Computed outward shift of the neighbours and defect formation energy for point defects in crystals that contain carbon

For 18 point defects in crystals that contain carbon, the outward shift of the neighbours and defect formation energy were calculated with PBE using VASP, and the results are collected in the table below.

```
crystal,crystal structure,defect,mean outward shift of neighbours (Å),defect formation energy (eV)
Ta3NbSi4C8,P3m1,"Nb-on-Si antisite (site 2 of 4), cell of 48 atoms",0.146,0.61
Zr3Ti2C5,C2/m,"C vacancy (site 1 of 3), cell of 29 atoms",0.108,0.53
ZrHfCN,R3m,"C vacancy, cell of 27 atoms",0.093,1.77
Sc3GaC,Pm-3m,"Ga vacancy, cell of 34 atoms",0.085,3.66
Ti4CN3,P4/mmm,"C vacancy, cell of 31 atoms",0.085,0.88
ZrTa2C3,Pmmm,"C vacancy (site 1 of 4), cell of 23 atoms",0.084,0.64
Hf2CN,P4/mmm,"Hf vacancy (next to 4 C and 2 N), cell of 31 atoms",0.081,5.80
TaNbC2,P-6m2,"Nb vacancy, cell of 31 atoms",0.078,6.12
HfMoC,P3m1,"Mo vacancy, cell of 26 atoms",0.074,3.82
Si4GeC3,Amm2,"Si vacancy (next to 3 C), cell of 31 atoms",0.073,-0.54
ZrHf3CN3,I4mm,"N vacancy (next to 4 Hf and 2 Zr), cell of 31 atoms",0.059,3.50
ZrHf2CN2,P-3m1,"C vacancy, cell of 23 atoms",0.058,1.98
Ti4Cr2CN,P-3m1,"N vacancy, cell of 31 atoms",0.057,3.55
BC2N,Pmm2,"B-on-C antisite (next to 2 C and 2 N), cell of 32 atoms",0.049,-1.13
Hf4C3N,Pm-3m,"C-on-N antisite, cell of 32 atoms",-0.010,1.72
Si5SnC6,P31m,"C vacancy (site 2 of 3), cell of 35 atoms",-0.044,3.54
GeSiC2,R3m,"C vacancy (next to 3 Ge and 1 Si), cell of 27 atoms",-0.059,3.25
AlMo4P2C,P-3m1,"Mo vacancy (next to 3 C), cell of 31 atoms",-0.085,0.70
```

The largest outward shift of the neighbours in the table belongs to the Nb-on-Si antisite in Ta3NbSi4C8, at 0.146 Å, while the smallest is that of the Mo vacancy in AlMo4P2C, at -0.085 Å. For the crystals considered here, the outward shift of the neighbours and the defect formation energy vary largely independently of each other. Among the 3 crystals that contain tantalum, the outward shift of the neighbours averages 0.103 Å, whereas the remaining crystals average 0.042 Å. The defects considered are neutral. Their energies are given for atoms exchanged with the pure elements.